Crystals of space group Im-3m: volume per atom and density

We calculated the volume per atom and density of 15 crystals of space group Im-3m. The method was PBE, and the program was Quantum ESPRESSO. The mean atomic mass is derived from the formula of each crystal. It is not an output of the calculations.

| crystal | volume per atom (Å³) | mean atomic mass (u) | density (g/cm³) |
|---|---|---|---|
| FeAu7 | 17.4 | 179 | 17.07 |
| Al12Ag3Au | 16.8 | 53 | 5.20 |
| MnGa4 | 17.6 | 67 | 6.31 |
| NiRh7 | 14.2 | 97 | 11.42 |
| NbAu7 | 18.0 | 184 | 16.99 |
| Zr4Co7Ge6 | 14.4 | 71 | 8.24 |
| Re3MoO12 | 13.6 | 53 | 6.47 |
| ScCd3Ag4 | 19.7 | 102 | 8.58 |
| MnAl4 | 17.8 | 33 | 3.04 |
| MnIn4 | 24.2 | 103 | 7.07 |
| Zr4Ni7Ge6 | 14.8 | 71 | 8.01 |
| Li7Mg | 20.2 | 9 | 0.75 |
| MnAl3Ni4 | 12.1 | 46 | 6.34 |
| LiMg7 | 22.3 | 22 | 1.65 |
| Hf4Ni7Ge6 | 14.6 | 92 | 10.46 |

Of all crystals listed, FeAu7 has the highest density (17.07 g/cm³). Li7Mg has the lowest density (0.75 g/cm³). Crystals with a higher density tend to have a higher mean atomic mass. The trend is not strict.

Compare Hf4Ni7Ge6 with MnIn4. The density is 10.46 g/cm³ for Hf4Ni7Ge6 and 7.07 g/cm³ for MnIn4. The mean atomic mass, however, is 92 u for Hf4Ni7Ge6 and 103 u for MnIn4, so that of Hf4Ni7Ge6 is lower. MnIn4 is less dense than Hf4Ni7Ge6, although its atoms are heavier. The reason is the space each atom occupies. The volume per atom is 24.2 Å³ for MnIn4 and 14.6 Å³ for Hf4Ni7Ge6. Since density is mean atomic mass over volume per atom, the larger volume of MnIn4 outweighs its heavier atoms. Of the crystals listed, 3 contain gold. These have a mean density of 13.09 g/cm³, compared with 6.53 g/cm³ for the remainder.